### Computed layer spacing, mean nearest-neighbour distance and band gap for sheets that contain iodine

The table below lists the layer spacing, mean nearest-neighbour distance and band gap of 11 sheets that contain iodine, as calculated with PBE+D3(BJ) in VASP.

| crystal | form | layer spacing (Å) | mean nearest-neighbour distance (Å) | band gap (eV) |
|---|---|---|---|---|
| Cd2AsI | 3 layers | 7.585 | 2.687 | 0.000 |
| TiPI | 3 layers | 6.050 | 2.561 | 0.000 |
| RhAsI | 3 layers | 5.359 | 2.549 | 0.000 |
| WPI | 2 layers | 6.245 | 2.560 | 0.000 |
| IrAsI | 4 layers | 5.336 | 2.558 | 0.000 |
| TiIN | 3 layers | 8.883 | 2.271 | 0.000 |
| LiIO4 | 5 layers | 3.050 | 1.840 | 1.745 |
| IO3 | 2 layers | 4.910 | 1.869 | 1.843 |
| CuI | 2 layers | 7.118 | 2.594 | 1.863 |
| PbI2 | 2 layers | 7.036 | 3.242 | 2.451 |
| LaIO | 2 layers | 9.084 | 2.750 | 3.284 |

Of the crystals in the table, PbI2 has the largest mean nearest-neighbour distance, at 3.242 Å, and LiIO4 has the smallest, at 1.840 Å. As a rule, though not without exceptions, the crystals with the larger mean nearest-neighbour distance are also those with the larger layer spacing. One exception is TiPI, compared with TiIN. Although the mean nearest-neighbour distance of TiPI is larger (2.561 Å against 2.271 Å), its layer spacing (6.050 Å) is smaller than that of TiIN (8.883 Å).